Table of gap between filled and empty levels and change in volume per atom for selenium-doped crystals that contain oxygen

For 7 selenium-doped crystals that contain oxygen, the gap between filled and empty levels and change in volume per atom were calculated with r2SCAN+D4. The calculations were run in the unnamed plane-wave code, and the results are collected in the table.

```
crystal   crystal structure                      defect  gap between filled and empty levels (eV)  change in volume (%)
Mg2SiO4              spinel  Se-doped, cell of 28 atoms                                       3.0                  8.07
ZnAl2O4              spinel  Se-doped, cell of 28 atoms                                       2.9                  5.99
Ca2Ga2O5               Ima2  Se-doped, cell of 36 atoms                                       2.6                  9.02
LaCuO2                 R-3m  Se-doped, cell of 32 atoms                                       2.5                  3.80
AlAgO2                 R-3m  Se-doped, cell of 52 atoms                                       1.7                  3.40
ZnO               rock salt  Se-doped, cell of 54 atoms                                       1.2                  3.35
InGaZnO4                R3m  Se-doped, cell of 28 atoms                                       0.0                  0.68
```

- For Se-doped Mg2SiO4, a gap between filled and empty levels of 3.0 eV is calculated, which is the largest in the table. The smallest gap between filled and empty levels is that of Se-doped InGaZnO4, 0.0 eV.
- A tendency can be seen for the gap between filled and empty levels to be larger in crystals whose change in volume per atom is larger.
- An exception is found for Se-doped Ca2Ga2O5 and Se-doped Mg2SiO4: the change in volume per atom of Se-doped Ca2Ga2O5 is larger (9.02 % against 8.07 %), yet its gap between filled and empty levels is smaller (2.6 eV against 3.0 eV).
- Among the listed crystals, 3 contain zinc. Their mean gap between filled and empty levels is 1.4 eV, against 2.5 eV for the others.